Below are 17 crystals that contain lithium. Their densities of states near the Fermi level were computed at the PW91 level with FLEUR MaX-R8.1. All crystal structures had been optimized with PBE before the calculations. The mean atomic masses require no calculation. They are taken from the formulas.

| crystal | mean atomic mass (u) | DOS within 0.2 eV of the Fermi level (states/eV per atom) |
|---|---|---|
| Li2NbF6 (P-31m) | 24.53 | 1.092 |
| Li3SeS2 (P4/mmm) | 27.32 | 0.312 |
| LiTiS2 (R-3m) | 29.73 | 0.603 |
| Li4InGe (P-6m2) | 35.87 | 0.325 |
| Li2MgSn (Heusler) | 39.22 | 0.237 |
| LiMnFeNi (Pmmm) | 44.10 | 0.753 |
| LiCu2 (I4/mmm) | 44.68 | 0.307 |
| CaLiAlAs2 (Pmmm) | 44.77 | 0.458 |
| Li2MnSn (Heusler) | 46.88 | 0.514 |
| Li2CuSn (Heusler) | 49.03 | 0.303 |
| Ba2LiOsO6 (Fm-3m) | 56.78 | 0.518 |
| LiAl2Ir (Heusler) | 63.28 | 0.391 |
| Li2ScTaRh4 (R-3m) | 81.43 | 0.456 |
| LiGaTe2 (R-3m) | 82.97 | 0.390 |
| Li3TlTe3 (Pm-3m) | 86.86 | 0.436 |
| Li2ScTaIr4 (R-3m) | 126.08 | 0.443 |
| LiPdPt6 (P4/mmm) | 160.48 | 1.065 |

For Li2NbF6 the density of states near the Fermi level is 1.092 states/eV per atom, the highest value in the table. For Li2MgSn it is 0.237 states/eV per atom, the lowest value. Sorting by the density of states near the Fermi level does not put the mean atomic mass in any clear order. The two quantities appear unrelated here.